### Table of lattice parameter a and band gap for crystals of space group Fmm2 that contain arsenic

Calculated lattice parameter a and band gap for 8 crystals of space group Fmm2 that contain arsenic. Method: PBE. Code: GPAW.

```
crystal         a (Å)  band gap (eV)
Al2Ga2AsP3     7.9016          1.469
Ca2Cd2SbAsI2   9.6098          1.129
Al2Ga2SbAs3    8.2982          0.573
Na3VAs2Cl2     8.4340          0.494
Al2Ga2Sb3As    8.6239          0.307
Al2GaInSb2As2  8.5831          0.208
AlGaIn2As4     8.4240          0.147
Ni8BiSbAs6     7.4743          0.000
```

Band gap and lattice parameter a do not follow each other here in any clear way. The lattice parameter a of Ca2Cd2SbAsI2 is the largest here, 9.6098 Å. That of Ni8BiSbAs6 is the smallest, 7.4743 Å.

Expect the PBE band gaps to be smaller than measured ones, as they usually are.